Maximum zone-centre phonon frequency without LO shift and effective electron mass for a set of crystals that contain sulfur

For this exercise we took 7 crystals that contain sulfur and calculated their maximum zone-centre phonon frequency without LO shift and effective electron mass with PBEsol, using VASP. The results are in the table.

```
crystal    structure  max. phonon at Γ, no LO shift (cm⁻¹)  electron mass (mₑ)
HgSO4          F-43m                               1087.44                0.44
Mg5ZnS6         C2/m                                380.05                0.38
Cd3HgSeS3         Pm                                287.10                0.06
Zn3PbS4         P3m1                                334.98                0.64
CsNa3S2         C2/m                                262.50                0.30
WSO6            P4mm                               1226.72                1.93
Na3AsS3          R3c                                355.95                1.05
```

- As a rule, a higher maximum zone-centre phonon frequency without LO shift went along with a larger effective electron mass in this table. The rule was a tendency, and it had exceptions.
- The trend breaks for HgSO4 and Na3AsS3. Although the maximum zone-centre phonon frequency without LO shift of HgSO4 is higher (1087.44 cm⁻¹, compared with 355.95 cm⁻¹ for Na3AsS3), the effective electron mass of HgSO4 is smaller (0.44 mₑ, compared with 1.05 mₑ).
- Of all the crystals, WSO6 had the highest maximum zone-centre phonon frequency without LO shift (1226.72 cm⁻¹), while CsNa3S2 had the lowest (262.50 cm⁻¹).